**Computed electron affinity, minimum direct gap and ionisation energy for films that contain oxygen**

The table lists 8 films that contain oxygen with their electron affinity, minimum direct gap and ionisation energy. All values were calculated with TPSS in VASP. The structures used here were relaxed with PBE before these calculations were made.

```
crystal,crystal structure,film,electron affinity (eV),minimum direct gap (eV),ionisation energy (eV)
LiBiO3(11-20),R-3c,10.9 Å,7.21,0.2,7.4
ZnO(110),zinc blende,9.8 Å,4.71,1.2,5.9
V2Cd2O7(110),C2/m,11.1 Å,4.51,2.8,7.2
CeO2(111),fluorite,6.3 Å,4.37,1.9,6.2
LiTaO3(11-20),R3c,10.4 Å,3.11,3.6,6.7
TiZnO3(0001),R-3,9.4 Å,3.10,3.3,6.4
MgO(10-10),wurtzite,5.7 Å,2.43,3.3,5.6
MgSiO3(0001),R-3,9.1 Å,0.89,4.4,5.1
```

At the top of the range in ionisation energy is LiBiO3(11-20), with 7.4 eV. At the bottom is MgSiO3(0001), with 5.1 eV. The electron affinity and the ionisation energy tend to rise together. A larger electron affinity usually comes with a higher ionisation energy. ZnO(110) and LiTaO3(11-20) go against this. ZnO(110) has a larger electron affinity (4.71 eV against 3.11 eV), yet its ionisation energy is lower (5.9 eV against 6.7 eV).